Listed here are 10 antimony-doped crystals with their distance to the site's neighbours and change in volume per atom, each obtained from a PET-MAD-S 1.6+D3(BJ) calculation in UPET.

```
crystal	crystal structure	defect	mean distance to neighbours (Å)	change in volume (%)
MgZnO2	Amm2	Sb-doped, cell of 24 atoms	2.2759	7.068
MoSeS	P-6m2	Sb-doped, cell of 36 atoms	2.7715	1.537
GaInSe2	R3m	Sb-doped, cell of 28 atoms	2.7488	1.354
HfSeS	P-3m1	Sb-doped, cell of 24 atoms	2.7256	1.275
SiC	P6_3mc	Sb-doped, cell of 32 atoms	2.0467	2.956
Bi2Te2S	R-3m	Sb-doped, cell of 35 atoms	2.9804	-0.219
AlAsSe2S2	P-4	Sb-doped, cell of 24 atoms	2.4304	2.269
WMoS4	P-6m2	Sb-doped, cell of 24 atoms	2.5405	3.308
HfSe2	CdI2 type	Sb-doped, −1% biaxial strain in the (0001) plane, cell of 27 atoms	2.8946	-0.017
LiGaPb2O6	P-31m	Sb-doped, cell of 30 atoms	1.9857	3.335
```

Where the distance to the site's neighbours is larger, the change in volume per atom is usually smaller. The trend does not hold for Sb-doped MoSeS and Sb-doped HfSeS. Although Sb-doped MoSeS has the larger distance to the site's neighbours (2.7715 Å against 2.7256 Å), its change in volume per atom is larger: 1.537 % against 1.275 %.

The largest distance to the site's neighbours in the table belongs to Sb-doped Bi2Te2S, at 2.9804 Å, and the smallest to Sb-doped LiGaPb2O6, at 1.9857 Å. Taking the 5 crystals that contain selenium separately, their mean distance to the site's neighbours is 2.7142 Å, and that of the others 2.3658 Å.